### Crystals of two elements: volume per atom, density and density of states near the Fermi level

This table gives calculated volume per atom, density and density of states near the Fermi level for 9 crystals of two elements. The calculations used PBE+D3 and were run in Quantum ESPRESSO.

| crystal | structure | volume per atom (Å³) | density (g/cm³) | DOS within 0.2 eV of the Fermi level (states/eV per atom) |
|---|---|---|---|---|
| InBi | rock salt | 30.9 | 8.7 | 0.665 |
| SiC | rock salt | 8.2 | 4.1 | 0.134 |
| Cu3Au | Cu3Au type | 12.8 | 12.6 | 0.282 |
| Zn3P2 | Pn-3m | 17.8 | 4.8 | 0.115 |
| HgTe | rock salt | 27.8 | 9.8 | 0.590 |
| ZnAl | WC type | 15.3 | 5.0 | 0.349 |
| SbI2 | I4/mmm | 33.9 | 6.1 | 0.559 |
| AgBi2 | P6/mmm | 27.9 | 10.4 | 0.442 |
| Zn3As2 | Pn-3m | 20.1 | 5.7 | 0.188 |

By density of states near the Fermi level, InBi comes out on top with 0.665 states/eV per atom and Zn3P2 at the bottom with 0.115 states/eV per atom. Ordering the crystals by rising volume per atom puts them roughly in order of rising density of states near the Fermi level too. Compare Zn3P2 and Cu3Au. The volume per atom is 17.8 Å³ for Zn3P2 and 12.8 Å³ for Cu3Au, so Zn3P2 has the larger volume per atom. Still, its density of states near the Fermi level of 0.115 states/eV per atom is lower than the 0.282 states/eV per atom of Cu3Au. Zn3As2 and ZnAl break the pattern too. With 20.1 Å³, Zn3As2 has the larger volume per atom of the two, while ZnAl has 15.3 Å³. Even so, Zn3As2 has the lower density of states near the Fermi level: 0.188 states/eV per atom, compared with 0.349 states/eV per atom for ZnAl. The 3 crystals that contain zinc have a mean density of states near the Fermi level of 0.217 states/eV per atom, the rest one of 0.445 states/eV per atom.